### Crystals of space group P3m1 that contain carbon: densities of states near the Fermi level

For 8 crystals of space group P3m1 that contain carbon we tabulate the densities of states near the Fermi level. These are computed results, obtained with LDA using GPAW. Structural relaxation was carried out earlier with r2SCAN and not repeated for these calculations. We include the mean atomic mass for comparison, but it is derived from the formula rather than from the calculations.

```
crystal,DOS within 0.2 eV of the Fermi level (states/eV per atom),mean atomic mass (u)
Ge6SnC,0.061,70.81
Si5C,0.101,25.41
Si3GeC2,0.174,30.15
GeSn3C2,0.198,75.46
WGeC2,0.223,70.12
Ta4SnPbC4,0.233,109.78
Si3Sn4C,0.281,71.39
Ta2VMoC2,0.435,88.80
```

The density of states near the Fermi level ranges from 0.061 states/eV per atom for Ge6SnC up to 0.435 states/eV per atom for Ta2VMoC2. There is a tendency, rather than a strict rule, for a higher mean atomic mass to accompany a higher density of states near the Fermi level. One case running against this is Ge6SnC, whose mean atomic mass (70.81 u) exceeds that of Si3GeC2 (30.15 u) while its density of states near the Fermi level (0.061 states/eV per atom) is lower than that of Si3GeC2 (0.174 states/eV per atom).